The following table holds results for 14 films with (100) faces that contain tungsten, namely their density of states near the Fermi level and work function. These were computed with PBE in Quantum ESPRESSO 7.5. The calculations start from structures that were relaxed earlier with PBEsol.

```
crystal         crystal structure                     film  DOS within 0.2 eV of the Fermi level (states/eV per atom)  work function (eV)
NbW(100)                     Cmmm                    9.6 Å                                                      1.236               3.866
Ta7Ru2W5(100)                   –  11 Å, Ru at the surface                                                      0.856               3.963
TaW(100)                        –   8 Å, Ta at the surface                                                      0.985               3.995
Ta3W5Mo2(100)                   –   8 Å, Mo at the surface                                                      1.208               4.013
WMo(100)                     Cmmm                   11.0 Å                                                      0.888               4.025
W2Mo3(100)                   C2/m                   10.5 Å                                                      0.828               4.100
NbWSi4(100)                  Cmmm                    9.1 Å                                                      0.559               4.151
TaWSi4(100)                  Cmmm                    9.1 Å                                                      0.516               4.231
TiW4(100)                    C2/m                   12.8 Å                                                      0.683               4.408
WMoSi4(100)                     –   8 Å, Si at the surface                                                      0.552               4.476
WMoSi2As2(100)                  –   8 Å, As at the surface                                                      0.716               4.725
WP2(100)                   Cmc2_1                    9.5 Å                                                      0.587               4.784
WSiGe(100)                   I4mm                    9.8 Å                                                      0.570               4.819
PdPtW(100)                   Imm2                    6.9 Å                                                      0.760               4.823
```

- The work function ranges from 3.866 eV for NbW(100) to 4.823 eV for PdPtW(100).
- As a general tendency, the density of states near the Fermi level and the work function move in opposite directions: crystals whose density of states near the Fermi level is higher usually have a smaller work function.
- One exception is PdPtW(100) compared with TaWSi4(100): its density of states near the Fermi level is higher, 0.760 states/eV per atom against 0.516 states/eV per atom, but its work function of 4.823 eV is larger than the 4.231 eV of TaWSi4(100).
- The comparison of WMoSi2As2(100) with NbWSi4(100) gives a further exception. Although WMoSi2As2(100) reaches a higher density of states near the Fermi level of 0.716 states/eV per atom, compared with 0.559 states/eV per atom for NbWSi4(100), its work function (4.725 eV) is larger than that of NbWSi4(100) (4.151 eV).
- The 4 crystals that contain tantalum have a mean work function of 4.050 eV, against 4.418 eV for the rest.